**Calculated defect formation energy and density of states near the Fermi level across point defects in crystals that contain gold**

For 8 point defects in crystals that contain gold, we calculated defect formation energy and density of states near the Fermi level with PBEsol as implemented in Quantum ESPRESSO 7.5, and the results are collected below.

<table>
<tr><th>crystal</th><th>crystal structure</th><th>defect</th><th>defect formation energy (eV)</th><th>DOS within 0.4 eV of the Fermi level (states/eV per atom)</th></tr>
<tr><td>Li2AuGe</td><td>F-43m</td><td>Li-on-Au antisite, cell of 32 atoms</td><td>0.8</td><td>0.25</td></tr>
<tr><td>Au</td><td>I4/mmm</td><td>Au vacancy, +1.6% biaxial strain in the (001) plane, cell of 26 atoms</td><td>0.6</td><td>0.26</td></tr>
<tr><td>Y2CuAuSb4</td><td>P-4m2</td><td>Y-on-Cu antisite, cell of 32 atoms</td><td>−0.6</td><td>0.27</td></tr>
<tr><td>Au2PbP2</td><td>Cmcm</td><td>Au-on-Pb antisite, cell of 30 atoms</td><td>0.6</td><td>0.31</td></tr>
<tr><td>Ag3Au</td><td>P-6m2</td><td>Au vacancy, cell of 35 atoms</td><td>0.9</td><td>0.31</td></tr>
<tr><td>HfAu2</td><td>I4/mmm</td><td>Au-on-Hf antisite, cell of 27 atoms</td><td>2.4</td><td>0.33</td></tr>
<tr><td>Al2Au</td><td>antifluorite</td><td>Al vacancy, cell of 23 atoms</td><td>1.2</td><td>0.35</td></tr>
<tr><td>AuPt</td><td>R-3m</td><td>Au-on-Pt antisite, cell of 32 atoms</td><td>0.1</td><td>0.59</td></tr>
</table>

Sorting the table by defect formation energy does not bring the density of states near the Fermi level into any clear order.

A note on conventions: the defects are neutral, and atoms are exchanged with the pure elements.